Calculations with PBEsol in VASP 6.6.1 were carried out for 13 crystals that contain copper. The table gives the resulting volume per atom, reflectance at 589 nm, density and density of states near the Fermi level.

| crystal | structure | volume per atom (Å³) | reflectance at 589 nm (%) | density (g/cm³) | DOS within 0.2 eV of the Fermi level (states/eV per atom) |
|---|---|---|---|---|---|
| Cu2PdPtO4 | P2/m | 10.92 | 64.8 | 9.363 | 0.8 |
| ZnCuTe2 | P3m1 | 25.97 | 10.8 | 6.141 | 0.5 |
| ZnCuS2 | P3m1 | 18.03 | 4.2 | 4.445 | 0.5 |
| Co2CuPdO4 | P2/m | 9.86 | 45.2 | 7.403 | 0.3 |
| VCu8 | I4/mmm | 11.72 | 61.3 | 8.802 | 0.7 |
| Cu5Sn | R32 | 12.99 | 65.7 | 9.297 | 0.3 |
| Ta2Cu3 | P4/nmm | 13.97 | 52.9 | 13.137 | 0.7 |
| TiAlCu6 | Pmm2 | 12.21 | 54.6 | 7.754 | 0.5 |
| Co2CuPtO4 | P2/m | 9.87 | 47.7 | 9.268 | 0.3 |
| Ba2Cu2AsP | P-6m2 | 23.35 | 40.6 | 6.017 | 0.2 |
| CuGeP2 | I-42d | 18.39 | 25.5 | 4.473 | 0.5 |
| Ca2Cu2AsP | P-6m2 | 18.66 | 50.6 | 4.646 | 0.2 |
| CuAg | P4/mmm | 14.06 | 75.0 | 10.126 | 0.3 |

The reflectance at 589 nm ranges from 4.2 % for ZnCuS2 to 75.0 % for CuAg. As a rule, the crystals whose reflectance at 589 nm is higher are also those whose density is higher. The tendency is not without exceptions. The tendency does not hold for Cu5Sn and Ta2Cu3: with 65.7 % the reflectance at 589 nm of Cu5Sn is higher than the 52.9 % of Ta2Cu3, while the density of Cu5Sn, 9.297 g/cm³, is lower than that of Ta2Cu3, 13.137 g/cm³.